### Calculated refractive index at 589 nm and refractive index at 193 nm for crystals that contain oxygen

This data set contains 10 crystals that contain oxygen. For each, VASP with r2SCAN+rVV10 (shifted to the HSE06 gap) provides the calculated refractive index at 589 nm and refractive index at 193 nm.

| crystal | refractive index at 589 nm | refractive index at 193 nm |
|---|---|---|
| Lu2Ge2O5 (P-3m1) | 2.787 | 2.08 |
| Sc2Ge2O5 (P-3m1) | 2.666 | 2.51 |
| Mg2ZnSn3O6 (Pm) | 2.547 | 2.00 |
| BiFeO3 (P4mm) | 2.487 | 2.60 |
| SiPb5O8 (P-1) | 2.462 | 2.04 |
| LaFeO3 (P4mm) | 2.341 | 2.30 |
| Mg2ZnGe3O6 (Pm) | 2.334 | 2.34 |
| PdGeO3 (C2/m) | 2.172 | 3.07 |
| ScFeO3 (P4mm) | 2.147 | 2.71 |
| Ge2O3 (R-3) | 2.033 | 1.95 |

The refractive index at 589 nm and the refractive index at 193 nm show no clear relation in this table. The refractive index at 589 nm hardly separates BiFeO3 (2.487) from SiPb5O8 (2.462), yet their refractive indices at 193 nm differ clearly, at 2.60 and 2.04. Ge2O3 shows the lowest refractive index at 193 nm (1.95), while PdGeO3 shows the highest (3.07).